Films with (100) faces that contain cobalt and their calculated maximum atomic spin moment and work function

We calculate the maximum atomic spin moment and work function of 11 films with (100) faces that contain cobalt with r2SCAN, using VASP, and collect the values in the table below. A relaxation with PBEsol provides the crystal structures used here.

```
crystal        crystal structure                    film  max. spin moment of an atom (μB)  work function (eV)
CoPdGe(100)               P4/nmm                   3.6 Å                              1.75                4.72
FeCo(100)                   Cmmm                   5.6 Å                              3.13                3.91
FeCoPt(100)                 Imm2                   3.9 Å                              3.18                4.55
CoCu3Ag(100)                   –  7 Å, Ag at the surface                              1.93                4.44
Mn2Fe2Co(100)               C2/m                  11.5 Å                              3.67                4.10
CsCoCuS2(100)              I-4m2                   7.7 Å                              2.26                3.74
FeCoNi(100)                 I4mm                   6.1 Å                              3.09                4.29
MnFeCo(100)                 I4mm                   7.0 Å                              3.91                3.79
Co5Ru(100)                  C2/m                  12.2 Å                              1.95                5.11
CoPd(100)                   Pmmn                   9.2 Å                              2.23                4.36
CoCu(100)                   C2/m                  12.1 Å                              1.89                4.85
```

Crystals with a larger work function tend to have a smaller maximum atomic spin moment, though the relation is not strict. The tendency does not hold for FeCoPt(100) and CsCoCuS2(100). With 4.55 eV against 3.74 eV, FeCoPt(100) has the larger work function, yet its maximum atomic spin moment is larger: 3.18 μB against 2.26 μB.

For the crystals that contain iron, 5 in number, the mean maximum atomic spin moment is 3.40 μB, while the remaining crystals average 2.00 μB. The maximum atomic spin moment is largest for MnFeCo(100), at 3.91 μB, and smallest for CoPdGe(100), at 1.75 μB.